### Change in volume per atom, maximum gap near the Fermi level and substitution energy of copper-doped crystals from calculation

This table holds calculated values, not measured ones: the change in volume per atom, maximum gap near the Fermi level and substitution energy of 13 copper-doped crystals, obtained with PBEsol in the unnamed plane-wave code.

| crystal | crystal structure | defect | change in volume (%) | max. gap near the Fermi level (eV) | substitution energy (eV) |
|---|---|---|---|---|---|
| GaN | zinc blende | Cu-doped, cell of 32 atoms | −0.1 | 1.105 | 4.18 |
| MgS | P6_3mc | Cu-doped, cell of 32 atoms | −1.4 | 2.587 | 3.37 |
| CdS | R3m | Cu-doped, −0.75% biaxial strain in the (111) plane, cell of 32 atoms | −1.5 | 0.805 | 1.49 |
| Hf3N4 | I-43d | Cu-doped, cell of 28 atoms | 0.0 | 0.846 | 7.66 |
| LaAlO3 | R-3c | Cu-doped, cell of 70 atoms | 0.5 | 2.788 | 7.40 |
| Mg3Zn2CdO6 | P31m | Cu-doped, cell of 36 atoms | −0.1 | 0.443 | 2.70 |
| Zr2InPd2Sb | I-42d | Cu-doped, cell of 24 atoms | −0.8 | 0.350 | 1.56 |
| SrTiO3 | I4/mcm | Cu-doped, cell of 40 atoms | −0.6 | 1.273 | 9.60 |
| NaZnAs | P4/nmm | Cu-doped, cell of 24 atoms | −1.5 | 0.310 | 0.33 |
| Zn2CdTe3 | P6_3mc | Cu-doped, cell of 36 atoms | −1.1 | 0.700 | 1.11 |
| Ge3N4 | P6_3/m | Cu-doped, cell of 42 atoms | 0.6 | 1.502 | 4.85 |
| MgZnO2 | P3m1 | Cu-doped, cell of 32 atoms | −0.2 | 0.790 | 2.64 |
| CdTe | wurtzite | Cu-doped, cell of 36 atoms | −2.0 | 0.638 | 1.21 |

On the whole, the substitution energy is higher where the change in volume per atom is larger, though not in every case. Cu-doped Ge3N4 and Cu-doped SrTiO3 go against this: with 0.6 % against −0.6 %, Cu-doped Ge3N4 has the larger change in volume per atom, while its substitution energy (4.85 eV) is lower than that of Cu-doped SrTiO3 (9.60 eV). The 3 crystals that contain nitrogen have a mean change in volume per atom of 0.2 %, the others one of −0.9 %. The defect energies assume that atoms are exchanged with the pure elements, and the defects carry no charge.